Crystals of three elements: bulk modulus, longitudinal speed of sound and mean nearest-neighbour distance

We ran MACE-MPA-0 calculations in MACE for 9 crystals of three elements. The table shows the resulting bulk modulus, longitudinal speed of sound and mean nearest-neighbour distance. The column for mean atomic mass comes from the formula alone.

```
crystal    structure  bulk modulus (GPa)  longitudinal speed of sound (km/s)  mean atomic mass (u)  mean nearest-neighbour distance (Å)
CdSnS2        P4/mmm                  56                                3.97                 73.81                                2.833
NbCu6Mo       P4/mmm                 181                                5.14                 71.27                                2.578
NiIrRu2         P3m1                 289                                5.88                113.26                                2.600
HfZnO3          R-3c                 187                                6.13                 58.37                                1.978
ScNbGa2         Pmmm                 114                                5.35                 69.33                                2.850
Ti2Nb3N5        R-3m                 293                                7.98                 44.45                                2.156
Hf5GeN8        F-43m                 205                                5.75                 76.94                                2.051
Fe2Co3Ni3      P-4m2                 180                                5.88                 58.07                                2.505
TiSiO4            P2                  20                                4.42                 23.32                                1.684
```

The bulk modulus ranges from 20 GPa for TiSiO4 to 293 GPa for Ti2Nb3N5. The bulk modulus tends to follow the longitudinal speed of sound. Higher values of one mostly come with higher values of the other. HfZnO3 and NiIrRu2 go against this tendency. HfZnO3 has the higher longitudinal speed of sound (6.13 km/s against 5.88 km/s), but its bulk modulus is lower (187 GPa against 289 GPa).